Crystals of space group R3m: formation energy, density and mean nearest-neighbour distance

Below you'll find formation energy, density and mean nearest-neighbour distance of 19 crystals of space group R3m, as calculated with PBEsol in ABINIT.

```
crystal,formation energy (eV/atom),density (g/cm³),mean nearest-neighbour distance (Å)
RbLiBrF,-2.09,3.61,2.6277
HfSnPb2O6,-2.03,9.61,2.1179
GaInO3,-1.46,6.37,2.0341
Cs2GeI3Cl3,-1.24,4.10,2.7854
Cs2PbI3Cl3,-1.22,4.54,2.9714
LiAgCl2,-1.14,3.39,2.3994
KNbSe3,-0.78,4.63,2.6284
ZnBeSe2,-0.69,4.92,2.2768
Al4AsP3,-0.54,2.72,2.3794
SnPbSeS,-0.50,6.98,2.9253
GaAlP2,-0.49,3.24,2.3615
Cd2TeSe,-0.45,5.75,2.6797
Ga4AsP3,-0.38,4.47,2.3654
Al5Sb2P3,-0.32,3.30,2.4281
AlGaSbAs,-0.23,4.74,2.5070
In4AsP3,-0.20,4.99,2.5558
AlInSbAs,-0.14,4.93,2.6090
GaAlSb2,-0.12,4.89,2.6528
AlBSb2,0.33,5.01,2.3812
```

In this table, formation energy and density don't appear to be related in any clear way. Each heavier member of the group gives a larger value of density: Al4AsP3 2.72 g/cm³, Ga4AsP3 4.47 g/cm³, In4AsP3 4.99 g/cm³.